For 11 crystals of space group P2_1 that contain arsenic, lattice parameter a, band gap and lattice parameter b were calculated with PBE using VASP 6.6.1. The results are given below.

| crystal | a (Å) | band gap (eV) | b (Å) |
|---|---|---|---|
| Pd2BiAsBr2 | 6.21 | 0.0 | 6.930 |
| CsAsH2O4 | 5.09 | 3.8 | 6.745 |
| AlGaCo2Cu2As2 | 5.87 | 0.0 | 5.919 |
| CoAuAs2S2 | 5.88 | 0.0 | 5.914 |
| TiGeAs2O | 6.37 | 0.4 | 5.847 |
| Hf2AsBrO2 | 5.80 | 1.2 | 5.808 |
| Hf2AsClO2 | 5.66 | 1.1 | 5.748 |
| Co2SbAsS2 | 5.72 | 0.5 | 5.720 |
| Ni2AsPS2 | 5.63 | 0.0 | 5.632 |
| Al2GaAsN2 | 5.93 | 2.0 | 5.527 |
| GaCo2As | 4.64 | 0.0 | 4.623 |

Sorting the entries by band gap does not produce any clear trend in lattice parameter a. Of the crystals listed, 4 contain oxygen. Their mean band gap is 1.6 eV, against 0.4 eV for the others.